This page gathers density and volume per atom for 11 crystals of space group P4/mmm. None of these numbers are measured. They come from PBE calculations run in the unnamed code. We list the mean atomic mass for reference. It is obtained from the formula alone. PBE usually gives volumes slightly larger than measured ones, and so densities slightly too low.

| crystal | density (g/cm³) | volume per atom (Å³) | mean atomic mass (u) |
|---|---|---|---|
| Hf2Si3 | 7.18 | 20.4 | 88.25 |
| Ga4As3N | 5.90 | 18.2 | 64.71 |
| ScInTeSe | 5.76 | 26.4 | 91.59 |
| ZnCd2Te2S | 5.47 | 29.2 | 96.24 |
| AlIn2Sb3 | 5.36 | 32.1 | 103.65 |
| Cd4S | 4.58 | 34.9 | 96.34 |
| Sb3S2 | 4.49 | 31.7 | 85.88 |
| ZnGeO2 | 4.17 | 16.9 | 42.50 |
| Ca3Zr3N2 | 4.07 | 21.5 | 52.74 |
| NaCr | 2.53 | 24.6 | 37.49 |
| Al2O | 2.33 | 16.6 | 23.32 |

The volume per atom ranges from 16.6 Å³ for Al2O up to 34.9 Å³ for Cd4S. If you compare pairs of crystals, the one with the higher mean atomic mass mostly also has the larger volume per atom. Compare Ga4As3N with NaCr: Ga4As3N has a higher mean atomic mass (64.71 u versus 37.49 u), and still its volume per atom of 18.2 Å³ is smaller than the 24.6 Å³ of NaCr. The mean volume per atom is 31.9 Å³ for the 3 crystals that contain sulfur and 22.1 Å³ for all others.